Calculated density of states near the Fermi level and Fermi velocity of elemental crystals

Each of the 7 elemental crystals in the table was calculated with rSCAN using GPAW 26.7.0, and the columns give their density of states near the Fermi level and Fermi velocity. These calculations start from structures relaxed with PBE, not with the method used for the properties themselves.

\begin{tabular}{lrrr}
\hline
crystal & structure & DOS within 0.2 eV of the Fermi level (states/eV per atom) & mean Fermi velocity (×10⁵ m/s) \\
\hline
Pd & fcc & 2.112 & 2.8 \\
Ni & bcc & 1.171 & 3.7 \\
Ru & hcp & 0.793 & 6.9 \\
Ga & Cmce & 0.201 & 7.9 \\
Cu & hcp & 0.315 & 10.2 \\
Cu & fcc & 0.290 & 11.4 \\
Al & hcp & 0.403 & 15.2 \\
\hline
\end{tabular}

The density of states near the Fermi level ranges from 0.201 states/eV per atom for Ga to 2.112 states/eV per atom for Pd. There is a general tendency in the table for the Fermi velocity to be lower when the density of states near the Fermi level is higher. The trend does not hold for Al and Ga. With 0.403 states/eV per atom, Al has the higher density of states near the Fermi level (against 0.201 states/eV per atom for Ga), but its Fermi velocity is higher: 15.2 ×10⁵ m/s against 7.9 ×10⁵ m/s.